# Calculated transverse speed of sound, maximum zone-centre phonon frequency without LO shift and elastic constant C11 for crystals that contain tin

Using UPET with PET-OMat-S, I calculated the transverse speed of sound, maximum zone-centre phonon frequency without LO shift and elastic constant C11 of 8 crystals that contain tin, as listed below.

| crystal | transverse speed of sound (km/s) | max. phonon at Γ, no LO shift (cm⁻¹) | C11 (GPa) |
|---|---|---|---|
| CdSnAs2 (I-42d) | 1.891 | 210.59 | 57.2 |
| CdAuSn2 (P-3m1) | 1.103 | 141.72 | 57.7 |
| BaCuSn3 (I4mm) | 1.570 | 161.71 | 61.3 |
| Sn5Te3Se2 (R-3m) | 1.829 | 147.30 | 66.2 |
| NiAuSn2 (P3m1) | 1.714 | 250.57 | 114.5 |
| In2Pd9Sn (P-3m1) | 1.919 | 188.13 | 211.9 |
| MnSnO3 (R3c) | 3.425 | 627.87 | 265.9 |
| Hf5SnN8 (F-43m) | 2.930 | 771.14 | 276.6 |

Of all the crystals in the table, MnSnO3 came out with the highest transverse speed of sound, 3.425 km/s, while CdAuSn2 came out with the lowest transverse speed of sound, 1.103 km/s. Crystals with a higher transverse speed of sound mostly had a higher maximum zone-centre phonon frequency without LO shift as well. In2Pd9Sn and NiAuSn2 did not fit this. The transverse speed of sound of In2Pd9Sn was higher (1.919 km/s against 1.714 km/s), but its maximum zone-centre phonon frequency without LO shift was lower, 188.13 cm⁻¹ against 250.57 cm⁻¹.